# Computed densities of states near the Fermi level for a set of crystals of space group Cmmm

The table below collects the calculated densities of states near the Fermi level of 8 crystals of space group Cmmm, obtained with AM05 in VASP. Structural relaxation preceded these calculations and was done with PBEsol. The mean atomic mass in the table is not a result of the calculations but follows from the formula.

\begin{tabular}{lrr}
\hline
crystal & mean atomic mass (u) & DOS within 0.2 eV of the Fermi level (states/eV per atom) \\
\hline
TiAl2 & 34 & 0.43 \\
HfTi3N4 & 47 & 0.42 \\
Al3Ni2Pt & 66 & 0.38 \\
TaMn3Zn4 & 76 & 0.67 \\
Hf2AlB2 & 81 & 0.27 \\
AlRe2B2 & 84 & 0.31 \\
Pd2Pt3Si3Ge2 & 103 & 0.36 \\
Zr2InCuAu & 112 & 0.65 \\
\hline
\end{tabular}

No clear connection between the mean atomic mass and the density of states near the Fermi level appears in these data. Among the 4 crystals that contain aluminium, the mean density of states near the Fermi level is 0.35 states/eV per atom, compared with 0.53 states/eV per atom for the remaining ones. Across the table, the density of states near the Fermi level is highest for TaMn3Zn4 (0.67 states/eV per atom) and lowest for Hf2AlB2 (0.27 states/eV per atom).